Below are outward shift of the neighbours and defect formation energy of 11 point defects in crystals that contain palladium, all computed with MACE-MPA-0 using MACE 0.3.16.

```
crystal	crystal structure	defect	mean outward shift of neighbours (Å)	defect formation energy (eV)
Cs2HgPdI6	I4/mmm	Hg-on-Pd antisite, cell of 40 atoms	0.23	0.047
Ni3Pd2PtSi3	Amm2	Pt-on-Si antisite (next to 6 Ni, 2 Pd and 1 Pt), cell of 36 atoms	0.13	2.947
Ca2Pd3Ge	R-3m	Pd-on-Ge antisite, cell of 24 atoms	0.09	0.301
PdPt3Si4	Pm	Pd-on-Si antisite (site 3 of 4), cell of 32 atoms	0.08	0.582
NiPd2IrGe2	P-4m2	Ir-on-Ni antisite, cell of 24 atoms	0.06	0.887
PdPt	P4/mmm	Pt-on-Pd antisite, cell of 32 atoms	0.00	0.073
Pd2Rh	CdI2 type	Rh-on-Pd antisite, cell of 27 atoms	-0.01	-0.036
Y2Pd2Pb	P4/mbm	Pb vacancy, cell of 29 atoms	-0.01	1.970
Pd5PtSi3	Amm2	Si-on-Pt antisite, cell of 36 atoms	-0.02	1.854
AuPd	R-3m	Pd vacancy, +0.75% biaxial strain in the (0001) plane, cell of 31 atoms	-0.03	1.069
Pd3Pb2As	R-3m	Pd-on-Pb antisite, cell of 24 atoms	-0.08	0.116
```

No clear link between the defect formation energy and the outward shift of the neighbours appears here. With 0.23 Å, the Hg-on-Pd antisite in Cs2HgPdI6 tops the table in outward shift of the neighbours. At the bottom is the Pd-on-Pb antisite in Pd3Pb2As, with -0.08 Å. These defects carry no charge, and their energies assume atoms exchanged with the pure elements.